**Computed density, mean nearest-neighbour distance and formation energy for crystals of two elements**

We calculated the density, mean nearest-neighbour distance and formation energy of 17 crystals of two elements. The method was rSCAN. The calculations ran in VASP. The mean atomic mass comes from the formula alone. No calculation was needed for it.

```
crystal    structure  density (g/cm³)  mean atomic mass (u)  mean nearest-neighbour distance (Å)  formation energy (eV/atom)
TiO2            Pnma              2.6                  26.6                               1.8314                       -3.31
Al2O3            R3m              3.8                  20.4                               1.8607                       -3.29
VN            P4/nmm              6.2                  32.5                               2.0322                       -1.20
WC           WC type             15.6                  97.9                               2.2007                       -0.23
Zr3O            R-3c              6.7                  72.4                               2.2671                       -1.56
HfC        rock salt             12.8                  95.3                               2.3137                       -1.19
NiSi2       fluorite              4.9                  38.3                               2.3305                       -0.33
Ru7Si4         P-6m2              8.8                  74.5                               2.4091                       -0.19
ZnSe     zinc blende              5.3                  72.2                               2.4530                       -0.84
NiCu         WC type              9.3                  61.1                               2.4717                        0.05
V3Mo           Fm-3m              7.5                  62.2                               2.6174                       -0.07
GaAs       rock salt              6.4                  72.3                               2.6638                       -0.04
MgSe       NiAs type              4.2                  51.6                               2.7328                       -1.45
GaAg2          P-62m              9.5                  95.2                               2.7487                       -0.02
Zn3Au     Cu3Au type             11.0                  98.3                               2.7594                       -0.12
SnTe2          Fd-3m              6.1                 124.6                               2.9699                       -0.12
LaMg2    cubic Laves              3.7                  62.5                               3.2829                       -0.15
```

The largest mean nearest-neighbour distance in the table belongs to LaMg2, at 3.2829 Å. The smallest belongs to TiO2, at 1.8314 Å. As a rule, a higher formation energy goes with a larger mean nearest-neighbour distance in this table.

Compare NiCu with LaMg2. NiCu has a formation energy of 0.05 eV/atom, LaMg2 one of -0.15 eV/atom. Still, NiCu has a smaller mean nearest-neighbour distance, with 2.4717 Å against 3.2829 Å. WC and MgSe also depart from the tendency: WC has the higher formation energy (-0.23 eV/atom against -1.45 eV/atom), yet its mean nearest-neighbour distance is smaller (2.2007 Å against 2.7328 Å).